The band gaps given here for 14 crystals that contain silicon were calculated, with PBE0 as the method and VASP as the code. All structures were first relaxed with PBEsol and then used as they were. Unlike the other columns, the mean atomic mass is simply worked out from the formula.

| crystal | mean atomic mass (u) | band gap (eV) |
|---|---|---|
| Sr2Si (antifluorite) | 67.78 | 1.345 |
| Si4GeSn (Imm2) | 50.61 | 1.505 |
| Ti4Ni4Si3Ge (P-43m) | 48.59 | 1.679 |
| TiNiSi (half-Heusler) | 44.88 | 1.720 |
| Si3Ge (R3m) | 39.22 | 1.754 |
| Si5Ge3 (Cm) | 44.79 | 1.842 |
| MgSiAs2 (I-42d) | 50.56 | 2.449 |
| Si3C5 (P-43m) | 18.04 | 2.975 |
| TiSiO4 (Pmmm) | 23.32 | 3.614 |
| SiGeSn2O8 (Pmmm) | 38.84 | 3.692 |
| SiSn3O8 (Cmmm) | 42.68 | 3.777 |
| MnSiN2 (Pna2_1) | 27.76 | 4.813 |
| Li2MnSiO4 (I-42m) | 20.11 | 5.010 |
| HfSi3O8 (C2/m) | 32.56 | 6.073 |

HfSi3O8 has the largest band gap in the table, 6.073 eV, and Sr2Si the smallest, 1.345 eV. In most cases, the crystal with the larger band gap has the lower mean atomic mass. Compare HfSi3O8 and Si3C5: HfSi3O8 has a larger band gap, 6.073 eV against 2.975 eV, and still its mean atomic mass of 32.56 u is higher than the 18.04 u of Si3C5. The 5 crystals that contain oxygen have a mean band gap of 4.433 eV, the others one of 2.231 eV. Whether all of these crystals can be made is not something these calculations answer. Some of them exist only on paper.